So what we're looking at is density of states near the Fermi level and defect formation energy for 9 point defects in crystals that contain iridium, all calculated with PBEsol in VASP.

```
crystal,crystal structure,defect,DOS within 0.4 eV of the Fermi level (states/eV per atom),defect formation energy (eV)
CaIrO3,Cmcm,"Ca vacancy, cell of 29 atoms",0.549,6.0
IrWO4,Cmmm,"H interstitial, cell of 25 atoms",0.273,0.7
BaIr2B2,I4/mmm,"B vacancy, cell of 24 atoms",0.398,2.1
Ir3Mo,Cu3Au type,"Ir vacancy, cell of 31 atoms",0.769,2.9
RhIrO4,Cmmm,"O vacancy (next to 2 Ir and 1 Rh), cell of 23 atoms",0.478,3.3
Ni2PtIrSi4,Pm,"Ni-on-Pt antisite, cell of 32 atoms",0.270,0.4
MgIr2Si,Heusler,"Mg-on-Si antisite, cell of 32 atoms",0.152,-0.5
Ir6Ru,C2/m,"Ir vacancy (next to 10 Ir and 2 Ru), cell of 27 atoms",0.953,2.2
Al4CoIr,P4/mmm,"Ir vacancy, cell of 23 atoms",0.428,3.0
```

There's a tendency here. Where the defect formation energy is higher, the density of states near the Fermi level is usually higher as well. Not every crystal fits, though. The O vacancy in RhIrO4 has a defect formation energy of 3.3 eV against 2.2 eV for the Ir vacancy in Ir6Ru, but its density of states near the Fermi level, at 0.478 states/eV per atom, is lower than the 0.953 states/eV per atom of the Ir vacancy in Ir6Ru.

These are neutral defects. Their energies are given for exchanging atoms with the pure elements.